## Crystals of space group P3m1: bulk modulus and formation energy

The bulk modulus and formation energy below were calculated for 9 crystals of space group P3m1 with PET-OMat-S, using UPET.

\begin{tabular}{lrr}
\hline
crystal & bulk modulus (GPa) & formation energy (eV/atom) \\
\hline
HfCrWN3 & 250 & -0.7049 \\
CrFeCN & 201 & 0.0289 \\
Co2Ni2CuPd & 176 & 0.0777 \\
In2Ni2Pd & 106 & -0.1831 \\
Zr2HfTaFe8 & 104 & -0.2515 \\
Si14GeC & 88 & 0.1383 \\
Be2CdHgS4 & 63 & -0.5664 \\
Mg2HgAs2 & 53 & -0.3045 \\
Mg2HgTe3 & 34 & -0.6339 \\
\hline
\end{tabular}

Of all entries, Si14GeC has the highest formation energy (0.1383 eV/atom) and HfCrWN3 the lowest (−0.7049 eV/atom). In this table, formation energy and bulk modulus show no clear relation. Averaged over the 3 crystals that contain mercury, the formation energy is −0.5016 eV/atom. Over the remaining crystals it is −0.1491 eV/atom.